Computed density, formation energy, mean nearest-neighbour distance and net spin moment per atom for crystals that contain yttrium

Here we summarize PBEsol calculations in VASP of the density, formation energy, mean nearest-neighbour distance and net spin moment per atom for 6 crystals that contain yttrium.

```
crystal,structure,density (g/cm³),formation energy (eV/atom),mean nearest-neighbour distance (Å),net moment per atom (μB)
LaGd2YO6,P3m1,7.4,-3.5557,2.318,1.40
YFePt4,P-6m2,14.9,-0.5247,2.682,0.44
Y2AlFe2Sb,Amm2,6.3,-0.3447,2.648,0.41
Ba2YRuO6,Fm-3m,6.5,-2.5623,2.175,0.29
YInNi2O6,R3,6.7,-1.7198,1.970,0.09
CeY2H9,P-3m1,5.2,-0.6100,2.194,0.09
```

The net spin moment per atom and the mean nearest-neighbour distance tend to move in the same direction here, so crystals with a larger net spin moment per atom generally have a larger mean nearest-neighbour distance. The trend does not hold for LaGd2YO6 and YFePt4. With 1.40 μB against 0.44 μB, LaGd2YO6 has the larger net spin moment per atom, and still its mean nearest-neighbour distance, at 2.318 Å, is smaller than that of YFePt4, at 2.682 Å.